The table lists the maximum shift of a host atom and defect formation energy of 13 point defects in crystals that contain lithium, all calculated with r2SCAN in the unnamed code.

```
crystal          crystal structure                                                                      defect  max. shift of a host atom (Å)  defect formation energy (eV)
Li4CuAgBi2                     R3m                                         Ag-on-Cu antisite, cell of 32 atoms                           0.10                          −0.3
LiNiP2O7                        C2                                          Li-on-P antisite, cell of 33 atoms                           0.83                           8.4
LiAlNi4Se8                   F-43m                                         Se-on-Ni antisite, cell of 28 atoms                           0.22                           2.0
Li2In2Ag                       R3m                                  Li vacancy (8-fold site), cell of 34 atoms                           0.33                           0.6
LiIn2CuTe4                     I-4  Li-on-Cu antisite, +2% biaxial strain in the (001) plane, cell of 32 atoms                           0.12                          −1.7
KLiTa2O6                        R3                                   O vacancy (4-fold site), cell of 29 atoms                           0.88                           6.5
Na3LiAl4O8                      C2                                  Na vacancy (site 2 of 2), cell of 31 atoms                           0.26                           4.7
LiTiO2                        R-3m                                                Li vacancy, cell of 27 atoms                           0.10                           1.5
Li3PS4                       I-42m                                           P-on-S antisite, cell of 32 atoms                           0.15                           2.7
LiF                      rock salt                                                 F vacancy, cell of 31 atoms                           0.04                           1.2
Li4Nb3Mn3Te2O16                 Cm                                  O vacancy (site 2 of 12), cell of 27 atoms                           0.36                           3.8
Li2S                  antifluorite                                                Li vacancy, cell of 47 atoms                           0.17                           1.4
LiH3C3N3ClO3                   R3m                                                 H vacancy, cell of 27 atoms                           0.49                           2.9
```

Sorting the table by maximum shift of a host atom shows the defect formation energy increasing for the most part. The Li vacancy in Li2In2Ag and the P-on-S antisite in Li3PS4 do not fit the pattern. With 0.33 Å, the Li vacancy in Li2In2Ag has a larger maximum shift of a host atom than the P-on-S antisite in Li3PS4 with 0.15 Å, yet the defect formation energy of the Li vacancy in Li2In2Ag (0.6 eV) is lower than that of the P-on-S antisite in Li3PS4 (2.7 eV). The Li-on-Cu antisite in LiIn2CuTe4 and the F vacancy in LiF likewise depart from the tendency. With 0.12 Å against 0.04 Å, the Li-on-Cu antisite in LiIn2CuTe4 has the larger maximum shift of a host atom, but its defect formation energy (−1.7 eV) is lower than that of the F vacancy in LiF (1.2 eV).

Each defect is neutral, and its energy is referred to the pure elements as the source or sink of atoms.